## Crystals that contain indium: density, volume per atom and density of states near the Fermi level

We calculated the density, volume per atom and density of states near the Fermi level of 7 crystals that contain indium with PBEsol, using GPAW, and list them in the table.

| crystal | density (g/cm³) | volume per atom (Å³) | DOS within 0.2 eV of the Fermi level (states/eV per atom) |
|---|---|---|---|
| ScInTe2Se (P2/m) | 6.178 | 26.553 | 0.48 |
| InAg (CsCl type) | 9.292 | 19.897 | 0.39 |
| ScInGeTe4 (I-4m2) | 6.094 | 28.915 | 0.37 |
| Li3MgIn4 (P-4m2) | 5.071 | 20.647 | 0.37 |
| ScTaInC (P6_3mc) | 9.007 | 16.257 | 0.28 |
| LiInB2C2 (P-3m1) | 4.683 | 9.894 | 0.20 |
| InAuO2 (R-3m) | 9.723 | 14.678 | 0.17 |

On the whole, the volume per atom is larger where the density of states near the Fermi level is higher, although the rule is not strict. InAg and ScInGeTe4 provide a counterexample. The density of states near the Fermi level of InAg is higher (0.39 states/eV per atom against 0.37 states/eV per atom), but the volume per atom of InAg is smaller (19.897 Å³ against 28.915 Å³). Of the crystals in the table, ScInTe2Se has the highest density of states near the Fermi level, at 0.48 states/eV per atom, while InAuO2 has the lowest, at 0.17 states/eV per atom.